Calculated density and Debye temperature for crystals that contain tin

Below are the density and Debye temperature of 8 crystals that contain tin. Every value was computed with SevenNet-0 using SevenNet 0.13.0.

| crystal | density (g/cm³) | elastic Debye temperature (K) |
|---|---|---|
| CuAg6Pd5Sn4 (Fmm2) | 10.1 | 161.6 |
| InAg7AuSn (Pm) | 10.1 | 127.7 |
| Cu3Ag3Au2Sn4 (P2/m) | 9.9 | 116.0 |
| HfRuSn2O6 (C2/m) | 7.7 | 380.9 |
| CaCuAuSn2 (P1) | 7.6 | 129.1 |
| La4SnPb3O4 (I4mm) | 7.6 | 161.9 |
| Al2Ga2SnO8 (C2/m) | 5.0 | 554.0 |
| Al4SnO8 (C2/m) | 4.2 | 642.5 |

A higher density tends to go with a lower Debye temperature, although not in every case. One exception is CuAg6Pd5Sn4 against Cu3Ag3Au2Sn4: CuAg6Pd5Sn4 has the higher density (10.1 g/cm³ against 9.9 g/cm³), yet its Debye temperature is higher, at 161.6 K compared with 116.0 K. The 3 crystals that contain silver have a mean density of 10.0 g/cm³, compared with 6.4 g/cm³ for the rest. The density of HfRuSn2O6 and of CaCuAuSn2 is nearly identical, at 7.7 g/cm³ and 7.6 g/cm³, yet the Debye temperature is 380.9 K for HfRuSn2O6 and 129.1 K for CaCuAuSn2.